Here we consider 9 crystals of space group I-4m2 and report their transverse speed of sound and elastic constant C11, which were calculated at the r2SCAN level with the unnamed plane-wave code. The column for mean atomic mass is derived from the chemical formula rather than from the calculations.

```
crystal     transverse speed of sound (km/s)  mean atomic mass (u)  C11 (GPa)
In2CuBiSe2                             1.681                 110.0         83
In2CuSbSe2                             1.943                  95.5         91
In2CuAsSe2                             2.091                  87.7        101
Ga3SbAs2                               2.794                  80.1        128
CaCoNiGe2                              3.039                  60.6        185
Zr2HfNbN4                              4.136                  63.7        599
HfTi2TaN4                              4.194                  63.9        662
LuNbSi2O8                              4.273                  37.7        414
TaNb2VC4                               4.894                  58.2        677
```

In terms of transverse speed of sound, the table spans from In2CuBiSe2, at 1.681 km/s, up to TaNb2VC4, at 4.894 km/s. A higher transverse speed of sound generally goes along with a higher elastic constant C11 in this set.

An example of an exception is provided by LuNbSi2O8 and Zr2HfNbN4. The transverse speed of sound is higher for LuNbSi2O8 (4.273 km/s) than for Zr2HfNbN4 (4.136 km/s), but the elastic constant C11 is lower for LuNbSi2O8, at 414 GPa against 599 GPa. The 3 crystals that contain indium have a mean transverse speed of sound of 1.905 km/s, compared with 3.888 km/s for the rest. In the sequence In2CuAsSe2 2.091 km/s, In2CuSbSe2 1.943 km/s, In2CuBiSe2 1.681 km/s, where only one element changes down a group, each step brings a decrease in transverse speed of sound. Consider HfTi2TaN4 and LuNbSi2O8: their transverse speeds of sound nearly coincide (4.194 km/s and 4.273 km/s), whereas the elastic constant C11 is 662 GPa for the former and 414 GPa for the latter. These results do not establish that each crystal can actually be made. Some of the structures considered exist only on paper.